Crystals that contain oxygen compared by mean nearest-neighbour distance, band gap and formation energy

The table lists the mean nearest-neighbour distance, band gap and formation energy of 13 crystals that contain oxygen, calculated with r2SCAN+rVV10 in VASP 6.6.1.

| crystal | structure | mean nearest-neighbour distance (Å) | band gap (eV) | formation energy (eV/atom) |
|---|---|---|---|---|
| LaAl2BiO6 | P-3m1 | 1.96 | 2.54 | −2.7917 |
| Sn6O | P-31c | 2.50 | 0.00 | −0.0919 |
| GeO | Cmce | 1.93 | 2.07 | −1.0834 |
| YMgNO | P4/mmm | 2.25 | 1.52 | −2.4109 |
| ZnCdPb2O4 | P4mm | 2.18 | 1.37 | −1.2102 |
| CrTeO6 | Amm2 | 1.75 | 0.00 | −1.1609 |
| TiBrO | Pmmn | 2.20 | 0.00 | −2.4880 |
| Mg3GeO4 | Cm | 1.99 | 2.58 | −2.4641 |
| NbSn2BiO6 | R3 | 2.06 | 2.02 | −1.8532 |
| BaSrHf2O6 | Cmmm | 2.21 | 4.20 | −3.7995 |
| WSnO5 | I4mm | 1.86 | 2.57 | −1.8619 |
| LiTiO3 | P4mm | 1.92 | 0.00 | −2.4732 |
| Sn4Te2Se3S2O | Pm | 2.57 | 0.00 | −0.4393 |

No consistent trend connects the band gaps to the mean nearest-neighbour distances in this set. Similar mean nearest-neighbour distance does not mean similar band gap: TiBrO and BaSrHf2O6 have mean nearest-neighbour distances of 2.20 Å and 2.21 Å, yet band gaps of 0.00 eV and 4.20 eV. The mean nearest-neighbour distance ranges from 1.75 Å for CrTeO6 to 2.57 Å for Sn4Te2Se3S2O.